Crystals of three elements: minimum optical phonon frequency, elastic constant C12 and Debye temperature

Using VASP with r2SCAN, the minimum optical phonon frequency, elastic constant C12 and Debye temperature were calculated for 10 crystals of three elements. The table shows the results.

```
crystal         structure  min. optical phonon at Γ (cm⁻¹)  C12 (GPa)  elastic Debye temperature (K)
InNiBi       half-Heusler                            114.5         53                         206.09
MnPtSb       half-Heusler                            162.4        101                         232.21
SiGeO4              F-43m                           -125.5        129                         528.74
ZrCoAs       half-Heusler                            217.8         97                         447.02
LaYO3                P3m1                            119.7        143                         338.48
ZrSiSe             P4/nmm                            110.7         59                         392.49
Sc3AlO              Pm-3m                            230.0         67                         570.10
HfPbO3   cubic perovskite                           -122.2         97                         422.27
Sc5InN6            P4/mmm                            104.0         80                         795.31
ScNiP        half-Heusler                            248.0         79                         526.47
```

The minimum optical phonon frequency ranges from -125.5 cm⁻¹ for SiGeO4 to 248.0 cm⁻¹ for ScNiP. Sorting by minimum optical phonon frequency does not bring the elastic constant C12 into any recognisable order for this set. Grouping the crystals helps here: the 4 that contain oxygen have a mean minimum optical phonon frequency of 25.5 cm⁻¹, the rest a mean of 159.6 cm⁻¹.

Imaginary phonon frequencies appear in this table with a minus sign. Any such value indicates that the structure, as given, is not stable.